Crystals that contain aluminium: longitudinal speed of sound and shear modulus

I calculated the longitudinal speed of sound and shear modulus of 9 crystals that contain aluminium with PET-OMat-S, using UPET, and put the results in the table below.

| crystal | longitudinal speed of sound (km/s) | shear modulus (GPa) |
|---|---|---|
| Mg2AlCuTe4 (I-42m) | 3.8 | 16.9 |
| AlGa2InSb4 (Amm2) | 3.9 | 24.2 |
| AlGa2In2As5 (Cm) | 4.5 | 31.9 |
| AlGa4InAs5P (Cm) | 4.8 | 36.5 |
| Al6CoRh5 (Cmmm) | 6.3 | 91.0 |
| Al3GaOs2 (C2) | 5.5 | 100.0 |
| AlCo3Cu (P2/m) | 5.7 | 69.2 |
| Mn2ZnAl (P4/mmm) | 5.8 | 82.2 |
| ScZnAlSnN4 (Pm) | 6.8 | 63.7 |

The shear modulus and the longitudinal speed of sound follow each other fairly well: a higher shear modulus mostly means a higher longitudinal speed of sound, with some exceptions. One case that doesn't fit is Al3GaOs2 compared with ScZnAlSnN4. The shear modulus of Al3GaOs2 is 100.0 GPa and that of ScZnAlSnN4 is 63.7 GPa, but the longitudinal speed of sound of Al3GaOs2 (5.5 km/s) is lower than the 6.8 km/s of ScZnAlSnN4. The 3 crystals that contain indium have a mean longitudinal speed of sound of 4.4 km/s, the others one of 5.7 km/s. I get the highest longitudinal speed of sound for ScZnAlSnN4, 6.8 km/s, and the lowest longitudinal speed of sound for Mg2AlCuTe4, 3.8 km/s.